Maximum zone-centre phonon frequency without LO shift and transverse speed of sound for a set of crystals of space group R32

This table lists the maximum zone-centre phonon frequency without LO shift and transverse speed of sound of 17 crystals of space group R32, which I calculated with PET-OMat-S in UPET 0.3.1.

| crystal | max. phonon at Γ, no LO shift (cm⁻¹) | transverse speed of sound (km/s) |
|---|---|---|
| VFeO3 | 754.67 | 3.74 |
| LiAgOs2O6 | 653.89 | 2.82 |
| CrCoO3 | 645.04 | 4.59 |
| Sc5InN6 | 615.69 | 4.09 |
| Ti2TaN3 | 591.85 | 4.71 |
| TaW2N3 | 520.76 | 3.28 |
| Al5Mo | 409.99 | 4.78 |
| V2Al3As3 | 380.53 | 2.45 |
| Co5Mo3 | 308.67 | 2.53 |
| Mn3Fe8Co | 301.21 | 3.72 |
| Cr3Mo3Ge2 | 272.54 | 3.43 |
| Nb3W5 | 269.67 | 2.21 |
| W5Mo3 | 257.43 | 2.75 |
| Nb5Mo3 | 254.09 | 2.36 |
| Cr3Mo3Sn2 | 247.49 | 2.68 |
| Cr3Mo3Pb2 | 215.66 | 1.91 |
| Au5Sb | 126.41 | 1.04 |

- I find the highest transverse speed of sound for Al5Mo (4.78 km/s) and the lowest transverse speed of sound for Au5Sb (1.04 km/s).
- On the whole, a higher maximum zone-centre phonon frequency without LO shift goes with a higher transverse speed of sound in this table.
- Compare LiAgOs2O6 with Al5Mo. With 653.89 cm⁻¹ against 409.99 cm⁻¹, LiAgOs2O6 has a higher maximum zone-centre phonon frequency without LO shift, yet its transverse speed of sound of 2.82 km/s is lower than the 4.78 km/s of Al5Mo.
- The tendency likewise fails for VFeO3 against Ti2TaN3. The maximum zone-centre phonon frequency without LO shift is higher for VFeO3 (754.67 cm⁻¹) than for Ti2TaN3 (591.85 cm⁻¹), while the transverse speed of sound is lower for VFeO3 (3.74 km/s) than for Ti2TaN3 (4.71 km/s).
- With maximum zone-centre phonon frequency without LO shift values of 653.89 cm⁻¹ and 645.04 cm⁻¹, LiAgOs2O6 and CrCoO3 are almost alike in this respect. Their transverse speed of sound values, 2.82 km/s and 4.59 km/s, are not.